This section collects density of states near the Fermi level and work function for 11 films that contain silicon. The values are results of optB88-vdW calculations carried out with SIESTA 5.4.2. The geometries were taken from an earlier relaxation with PBEsol.

| crystal | crystal structure | film | DOS within 0.2 eV of the Fermi level (states/eV per atom) | work function (eV) |
|---|---|---|---|---|
| ScHfSi(11-20) | P6_3/mmc | 4.7 Å | 1.2 | 2.88 |
| LaFeSi(100) | – | 8 Å, La at the surface | 1.2 | 3.02 |
| HfTiSi4(110) | F222 | 6.3 Å | 0.5 | 3.94 |
| HfNiSi4(11-20) | R-3m | 3.7 Å | 0.5 | 4.22 |
| Si2GeC(100) | P-4m2 | 8.7 Å | 0.2 | 4.50 |
| CrCo2Si(110) | Heusler | 3.9 Å | 1.2 | 4.56 |
| CdCoIrSi(110) | P4mm | 4.0 Å | 1.1 | 4.67 |
| HfTiSi2Ge2(110) | F222 | 6.5 Å | 0.5 | 4.68 |
| Si2Ge2SnC(100) | Imm2 | 7.2 Å | 0.3 | 4.79 |
| PtSi(100) | Pnma | 8.4 Å | 0.3 | 4.99 |
| SiP2(001) | Pa-3 | 11.4 Å | 0.1 | 5.13 |

At the upper end of the work function column stands SiP2(001) with 5.13 eV. At the lower end stands ScHfSi(11-20) with 2.88 eV. There is a general tendency for the work function to be smaller in crystals whose density of states near the Fermi level is higher. An exception is found in CrCo2Si(110) and HfTiSi4(110). The density of states near the Fermi level is 1.2 states/eV per atom for CrCo2Si(110) and 0.5 states/eV per atom for HfTiSi4(110), so CrCo2Si(110) has the higher density of states near the Fermi level, while its work function, 4.56 eV, is larger than that of HfTiSi4(110), 3.94 eV.